## Crystals of space group R3m: computed minimum direct gaps

Collected here are the minimum direct gaps of 9 crystals of space group R3m, as obtained from HSE06@PBE calculations in GPAW. All calculations start from structures relaxed earlier with r2SCAN. Derived from the formula alone, the mean atomic mass is not a calculated result.

```
crystal   minimum direct gap (eV)  mean atomic mass (u)
ZrGeC2                      1.974                    47
KNO3                        5.165                    20
AlGaSbAs                    0.993                    73
CsGeCl3                     2.681                    62
K4MgAsP                     1.184                    41
MgHgTe2                     0.946                   120
Li2HN                       3.973                     7
Rb4ZnAsP                    1.424                    73
RbGeI3                      1.246                   108
```

The minimum direct gap spans from 0.946 eV for MgHgTe2 up to 5.165 eV for KNO3. In most cases, a crystal with a larger minimum direct gap has a lower mean atomic mass. Compared with K4MgAsP, CsGeCl3 has the larger minimum direct gap (2.681 eV against 1.184 eV). Even so, its mean atomic mass is higher: 62 u against 41 u. Taken on their own, the 3 crystals that contain arsenic give a mean minimum direct gap of 1.200 eV, against 2.664 eV for the rest.